### Maximum shift of a host atom, outward shift of the neighbours and defect formation energy across aluminium vacancies

For 6 aluminium vacancies, the table gives the maximum shift of a host atom, outward shift of the neighbours and defect formation energy as PET-OMat-S+D3(BJ) calculations in UPET 0.3.1 yield them.

| crystal | crystal structure | defect | max. shift of a host atom (Å) | mean outward shift of neighbours (Å) | defect formation energy (eV) |
|---|---|---|---|---|---|
| Al8Se5S3 | P3m1 | Al vacancy (site 3 of 8), cell of 47 atoms | 1.164 | -0.68 | 2.5 |
| AlGaInP3 | Cm | Al vacancy, cell of 35 atoms | 0.413 | -0.27 | 4.7 |
| AlIn3P4 | Pmm2 | Al vacancy, cell of 31 atoms | 0.415 | -0.29 | 4.8 |
| Al5GaN6 | P3m1 | Al vacancy (site 1 of 5), cell of 47 atoms | 0.200 | 0.19 | 9.0 |
| Al4GaInN6 | Cm | Al vacancy (site 2 of 4), cell of 35 atoms | 0.276 | 0.20 | 9.5 |
| GaAl3N4 | P-43m | Al vacancy, cell of 31 atoms | 0.186 | 0.19 | 9.8 |

The table shows a tendency for the defect formation energy to increase along with the outward shift of the neighbours. One exception involves the Al vacancy in AlGaInP3 and the Al vacancy in AlIn3P4. Although the Al vacancy in AlGaInP3 has the larger outward shift of the neighbours, with -0.27 Å against -0.29 Å, its defect formation energy of 4.7 eV is lower than that of the Al vacancy in AlIn3P4, 4.8 eV. Of all entries, the Al vacancy in Al4GaInN6 shows the largest outward shift of the neighbours (0.20 Å), while the Al vacancy in Al8Se5S3 shows the smallest (-0.68 Å). A mean outward shift of the neighbours of 0.19 Å characterizes the 3 crystals that contain nitrogen, while the remaining crystals average -0.41 Å.

The calculations treat the defects as neutral and take the pure elements as the source and sink of exchanged atoms.